# Change in volume per atom, distance to the site's neighbours and density of states near the Fermi level for a set of carbon-doped crystals: calculated values

This section reports calculated change in volume per atom, distance to the site's neighbours and density of states near the Fermi level for 8 carbon-doped crystals. All values were obtained with PBE as implemented in VASP.

| crystal | crystal structure | defect | change in volume (%) | mean distance to neighbours (Å) | DOS within 0.4 eV of the Fermi level (states/eV per atom) |
|---|---|---|---|---|---|
| CaN2 | I4/mmm | C-doped, cell of 24 atoms | 1.38 | 1.214 | 0.455 |
| InBP2 | R3m | C-doped, −1% biaxial strain in the (0001) plane, cell of 28 atoms | −1.82 | 1.672 | 0.182 |
| GaInSbAs | R3m | C-doped, cell of 28 atoms | −4.86 | 2.139 | 0.158 |
| TaRuN | P4/nmm | C-doped, cell of 24 atoms | 0.13 | 2.146 | 0.649 |
| Si2GeSn | R3m | C-doped, cell of 28 atoms | −4.47 | 2.160 | 0.069 |
| Ti2NCl | P-6m2 | C-doped, cell of 36 atoms | 0.55 | 2.185 | 0.619 |
| NbMoN2 | P6_3/mmc | C-doped, cell of 32 atoms | 0.25 | 2.206 | 0.327 |
| Zr3HfN4 | Pmmm | C-doped, cell of 32 atoms | 0.48 | 2.277 | 0.312 |

The highest density of states near the Fermi level in the table belongs to C-doped TaRuN (0.649 states/eV per atom), the lowest to C-doped Si2GeSn (0.069 states/eV per atom). A larger change in volume per atom mostly goes together with a higher density of states near the Fermi level in this table. One departure from the trend concerns C-doped CaN2 and C-doped TaRuN. With a change in volume per atom of 1.38 %, C-doped CaN2 lies above C-doped TaRuN at 0.13 %, but its density of states near the Fermi level, 0.455 states/eV per atom, is lower than that of C-doped TaRuN, 0.649 states/eV per atom.